Table of transverse speed of sound and elastic constant C33: crystals that contain thallium

Below are 11 crystals that contain thallium. Their transverse speed of sound and elastic constant C33 come from MACE-MPA-0 calculations run in MACE 0.3.16.

```
crystal      structure  transverse speed of sound (km/s)  C33 (GPa)
CsTlI2          P4/mmm                               1.0      26.36
KTlI2           P4/mmm                               1.1      28.85
TlAuP2             R3m                               1.2      73.85
InTlTe2         I4/mcm                               1.2      56.68
Cs4TlCl5            I4                               1.2      20.55
Tl2SnBiAsS6         P3                               1.4      29.35
LaTlS2            R-3m                               1.9      55.23
InTlP2             R3m                               1.9     101.43
AlTlNi2         P4/mmm                               2.0     167.43
GaTlP2             R3m                               2.0     131.30
AlGaTlP3          P3m1                               2.5     148.43
```

In most cases a crystal whose transverse speed of sound is higher than another's also has an elastic constant C33 that is higher. This does not hold for Cs4TlCl5 against KTlI2. With 1.2 km/s its transverse speed of sound is higher than the 1.1 km/s of KTlI2, but its elastic constant C33 is lower: 20.55 GPa compared with 28.85 GPa. Tl2SnBiAsS6 and TlAuP2 likewise do not follow the pattern. Tl2SnBiAsS6 has a higher transverse speed of sound than TlAuP2 (1.4 km/s and 1.2 km/s), while its elastic constant C33 is lower, at 29.35 GPa for Tl2SnBiAsS6 and 73.85 GPa for TlAuP2. The highest transverse speed of sound in the set belongs to AlGaTlP3 at 2.5 km/s, the lowest to CsTlI2 at 1.0 km/s. Taking only the 4 crystals that contain phosphorus, the mean transverse speed of sound comes to 1.9 km/s, against 1.4 km/s for the remaining ones.